Crystals of space group Fm-3m: net spin moment per atom and density of states near the Fermi level

The table below lists net spin moment per atom and density of states near the Fermi level for 16 crystals of space group Fm-3m. All values are calculated, using PBEsol in VASP.

| crystal | net moment per atom (μB) | DOS within 0.2 eV of the Fermi level (states/eV per atom) |
|---|---|---|
| CaLaMn2O6 | 0.69 | 0.2 |
| Sr2CdOsO6 | 0.20 | 0.4 |
| La2VFeS6 | 0.36 | 0.9 |
| KVAg2F6 | 0.16 | 0.8 |
| Sr2MnFeO6 | 0.66 | 0.3 |
| Sr2FeWO6 | 0.40 | 0.2 |
| Au7Mo | 0.42 | 0.6 |
| Sr2TiReO6 | 0.02 | 0.4 |
| Rb2OsBr6 | 0.22 | 0.6 |
| Ba2CaOsO6 | 0.17 | 0.5 |
| Sr2CoWO6 | 0.30 | 0.4 |
| Cd2MoSiO6 | 0.15 | 0.3 |
| Sr2FeMoSe6 | 0.46 | 0.9 |
| Rb2KVF6 | 0.20 | 0.8 |
| La2ScRuO6 | 0.09 | 0.4 |
| NaMoF6 | 0.12 | 1.0 |

Density of states near the Fermi level and net spin moment per atom don't seem related here. Neither one tells you much about the other. I split the table. The 4 crystals that contain iron average 0.47 μB in net spin moment per atom. The remaining ones average 0.23 μB.